Films that contain nickel: calculated mean nearest-neighbour distance and surface energy

The table below lists the mean nearest-neighbour distance and surface energy of 13 films that contain nickel, calculated with PET-OMat-S in UPET.

```
crystal	crystal structure	film	mean nearest-neighbour distance (Å)	surface energy (J/m²)
AlNi(110)	CsCl type	12.3 Å	2.4689	1.6
GaNi2Sb(100)	Pmn2_1	5.5 Å	2.4277	1.1
Ni2P(10-10)	P-62m	15.1 Å	2.2269	1.3
FeNi2(001)	I4/mmm	15.9 Å	2.4806	2.3
Ni3Sb(100)	Pmmn	6.4 Å	2.5629	1.2
NiAu(110)	P4/mmm	6.3 Å	2.6256	1.4
NiRuGe2(110)	P4/mmm	6.5 Å	2.5317	0.7
NiTe(11-20)	NiAs type	6.0 Å	2.5284	0.5
VNi2(001)	Immm	11.3 Å	2.5011	2.5
CoNi3(100)	I4/mmm	6.9 Å	2.4283	2.5
Li4NiPdAs4(100)	C2/m	18.9 Å	2.5469	0.3
TiNi3(0001)	P6_3/mmc	14.4 Å	2.4899	2.1
NiTeSe(11-20)	P3m1	9.3 Å	2.3972	0.6
```

No clear trend connects the surface energy with the mean nearest-neighbour distance among these crystals.